The calculations cover 13 crystals of space group P-3m1 that contain oxygen. They were run with LDA in SIESTA 5.4.2. The table collects the resulting band gaps. The atomic positions and cells had already been relaxed with r2SCAN. The mean atomic mass follows from the formula, not from the calculations.

```
crystal     band gap (eV)  mean atomic mass (u)
BaSrMn2O6             0.0                  43.1
TiSiO4                3.2                  23.3
Ba2CaTi3O9            1.7                  40.2
AlGaAg2O4             1.1                  47.1
CsRe2BiO8             0.0                  70.2
Ba2SrFe3O9            0.0                  44.9
Ba3HfSn2O9            2.3                  64.8
Ba3Nb2SnO9            0.0                  57.4
Ba3Hf2SnO9            4.2                  68.8
Ba2CaPb3O9            0.0                  72.0
GaTlAg2O4             0.0                  69.2
GaInAg2O4             0.4                  58.0
Ba2CaHf3O9            3.4                  66.3
```

Among the crystals that contain hafnium, 3 in all, the mean band gap is 3.3 eV. Among the remaining ones it is 0.6 eV. For these crystals, the band gap and the mean atomic mass appear unrelated.